Crystals of space group Cmmm: formation energy, density, density of states near the Fermi level and mean nearest-neighbour distance

The following table gives calculated formation energy, density, density of states near the Fermi level and mean nearest-neighbour distance for 9 crystals of space group Cmmm. The calculations used PBEsol and were carried out with CP2K.

```
crystal  formation energy (eV/atom)  density (g/cm³)  DOS within 0.2 eV of the Fermi level (states/eV per atom)  mean nearest-neighbour distance (Å)
TiCo2Mo                      −0.103              8.7                                                       1.05                               2.5738
AlWSe4                       −0.258              6.5                                                       0.70                               2.4899
Hf2TiN                       −1.026             10.8                                                       0.60                               2.1570
Hf2NbN                       −0.963             12.0                                                       0.48                               2.1809
NbWO4                        −2.278              8.3                                                       0.47                               1.9842
TaWO4                        −2.329             10.6                                                       0.43                               1.9830
Hf2TaN                       −0.982             14.4                                                       0.41                               2.1806
TaSi                         −0.315             11.3                                                       0.40                               2.5821
TaAl6W                       −0.182              7.1                                                       0.35                               2.7024
```

The mean nearest-neighbour distance ranges from 1.9830 Å for TaWO4 to 2.7024 Å for TaAl6W. In general, a higher formation energy is accompanied by a larger mean nearest-neighbour distance, with some exceptions. The tendency does not hold for TiCo2Mo and TaSi. Although the formation energy of TiCo2Mo is higher (−0.103 eV/atom compared with −0.315 eV/atom), its mean nearest-neighbour distance, 2.5738 Å, is smaller than that of TaSi, 2.5821 Å.